Table of formation energy, mean nearest-neighbour distance and effective hole mass for crystals of space group R-3m that contain chlorine

This entry covers 9 crystals of space group R-3m that contain chlorine. Their formation energy, mean nearest-neighbour distance and effective hole mass were calculated with PBEsol, using VASP 6.6.1. The column of mean atomic mass comes from the formula, not from the calculations.

| crystal | formation energy (eV/atom) | mean nearest-neighbour distance (Å) | mean atomic mass (u) | hole mass (mₑ) |
|---|---|---|---|---|
| Ga4Cl7 | -0.940 | 2.3997 | 48 | 2.6 |
| Li4AsCl | -0.955 | 2.4961 | 23 | 0.3 |
| Cs2CdPbBr3Cl3 | -1.463 | 2.9235 | 93 | 0.6 |
| Cs4MgAs2Cl12 | -1.548 | 2.6487 | 60 | 1.8 |
| Sr10As5Br4Cl | -1.653 | 3.1023 | 80 | 0.5 |
| Cs4NbGaCl12 | -1.666 | 2.5943 | 62 | 2.9 |
| Rb2LiInCl6 | -1.683 | 2.7187 | 51 | 1.5 |
| K4TaAlCl12 | -1.734 | 2.5112 | 44 | 2.0 |
| CsMgCl3 | -2.025 | 2.7096 | 53 | 1.6 |

Sorting by mean atomic mass roughly sorts by mean nearest-neighbour distance in the same direction. The match is not exact. Cs4NbGaCl12 has a higher mean atomic mass than Rb2LiInCl6, at 62 u against 51 u. Yet its mean nearest-neighbour distance is smaller, at 2.5943 Å against 2.7187 Å. The mean nearest-neighbour distance ranges from 2.3997 Å for Ga4Cl7 to 3.1023 Å for Sr10As5Br4Cl.